**Calculated band gaps of crystals of four elements**

Using DD-RSH-CAM in VASP 6.6.1, we calculated the band gaps of 7 crystals of four elements, and the results are collected in the table below. Each structure had first been relaxed with r2SCAN, a separate method from that used for the calculations themselves. The mean atomic mass is given by the formula of each crystal, not by the calculations.

| crystal | structure | band gap (eV) | mean atomic mass (u) |
|---|---|---|---|
| SiGeN2O | P2_1 | 7.04 | 29 |
| AlPSe2S2 | C2 | 3.31 | 47 |
| La2HS2F | P-6m2 | 3.26 | 60 |
| Al3CuAs2S2 | P-4m2 | 2.57 | 45 |
| Zn3HgSeS3 | P3m1 | 2.33 | 71 |
| Al3CuAs2Se2 | P-4m2 | 2.32 | 57 |
| Al3CuAs2Te2 | P-4m2 | 1.72 | 69 |

No crystal in the table has a band gap above that of SiGeN2O, which comes to 7.04 eV, and none falls below that of Al3CuAs2Te2, at 1.72 eV. The band gap and the mean atomic mass pull in opposite directions for most of these crystals, a larger band gap generally coming with a lower mean atomic mass.

One pair that breaks the pattern is AlPSe2S2 and Al3CuAs2S2. Although AlPSe2S2 has a larger band gap (3.31 eV, compared with 2.57 eV for Al3CuAs2S2), its mean atomic mass is higher (47 u, compared with 45 u). Where only one element changes, going down a group of the periodic table, the band gap drops each time (Al3CuAs2S2 2.57 eV, Al3CuAs2Se2 2.32 eV, Al3CuAs2Te2 1.72 eV).